Calculated values, MACE-MPA-0 in MACE: elastic constant C13 and shear modulus for 9 crystals of space group R3m that contain copper, one row per crystal. Unlike the other columns, the mean atomic mass is not computed but read off the formula.

```
crystal    mean atomic mass (u)  C13 (GPa)  shear modulus (GPa)
Co3Cu2Pt3                 111.1     122.45                80.51
NiCu2Pt                    95.2     107.59                69.67
Co2Cu4Pt                   81.0      84.50                62.84
NiCu2Ag                    73.4      75.13                44.79
Al3CoCu3                   47.2      71.56                43.90
AlCu2Ag2                   74.0      64.78                31.41
CuGeAsSe                   72.5      33.57                21.20
CuGeBiSe                  106.0      30.19                14.76
CuGeSbSe                   84.2      28.34                19.58
```

The shear modulus of Co3Cu2Pt3, 80.51 GPa, is the highest shear modulus here, while that of CuGeBiSe, 14.76 GPa, is the lowest shear modulus. I see a tendency for the shear modulus to be higher where the elastic constant C13 is higher. Compare CuGeBiSe and CuGeSbSe. The elastic constant C13 of CuGeBiSe is higher (30.19 GPa against 28.34 GPa), and still its shear modulus is lower (14.76 GPa against 19.58 GPa). The 3 crystals that contain platinum have a mean shear modulus of 71.01 GPa, the others one of 29.27 GPa.